The values below are electron affinity, band gap and ionisation energy of 6 films with (110) faces, computed with LDA as implemented in SIESTA. A prior relaxation with HSE06 provided the crystal structures for these calculations.

| crystal | crystal structure | film | electron affinity (eV) | band gap (eV) | ionisation energy (eV) |
|---|---|---|---|---|---|
| GaAlAs2(110) | I-42d | 18.0 Å | 4.268 | 0.9 | 5.193 |
| CdSn4Se5(110) | I4/m | 13.2 Å | 3.995 | 0.5 | 4.472 |
| TaNO(110) | P2_1/c | 10.5 Å | 3.811 | 1.7 | 5.519 |
| ScTaO4(110) | P2/c | 7.3 Å | 3.447 | 3.5 | 6.909 |
| HfO2(110) | Pca2_1 | 10.9 Å | 2.049 | 3.8 | 5.887 |
| Cs4TlCl5(110) | I4 | 7.6 Å | 1.142 | 3.8 | 4.980 |

Crystals with a larger band gap mostly have a smaller electron affinity, though not without exception. Against this tendency, GaAlAs2(110) combines a larger band gap than CdSn4Se5(110) (0.9 eV against 0.5 eV) with an electron affinity that is larger (4.268 eV against 3.995 eV). For the 3 crystals that contain oxygen, the mean band gap comes to 3.0 eV. The remaining crystals average 1.7 eV.